Mean nearest-neighbour distance and band gap for a set of crystals that contain indium

Calculations with r2SCAN+D3(BJ)+SOC in the unnamed plane-wave code provide the mean nearest-neighbour distance and band gap of the 6 crystals that contain indium shown in the table below. The mean atomic mass given in the table is not a result of the calculations but follows directly from the formula.

| crystal | structure | mean nearest-neighbour distance (Å) | mean atomic mass (u) | band gap (eV) |
|---|---|---|---|---|
| In4TeSeS2 | P3m1 | 2.64 | 91.25 | 0.3 |
| Cs2InAgBr6 | Fm-3m | 2.94 | 96.79 | 0.7 |
| InP | R-3m | 2.38 | 72.90 | 0.8 |
| GaIn3P4 | Cm | 2.45 | 67.26 | 1.2 |
| AlInP2 | Pmn2_1 | 2.40 | 50.94 | 1.8 |
| Cs2InAgF6 | Fm-3m | 2.34 | 60.25 | 2.7 |

The mean atomic mass and the band gap move in opposite directions in most cases, though not in every pair of crystals. One departure concerns Cs2InAgBr6 and In4TeSeS2. With a mean atomic mass of 96.79 u, Cs2InAgBr6 exceeds In4TeSeS2 (91.25 u), while its band gap, at 0.7 eV, is larger than that of In4TeSeS2, at 0.3 eV. The band gap is largest for Cs2InAgF6, at 2.7 eV, and smallest for In4TeSeS2, at 0.3 eV.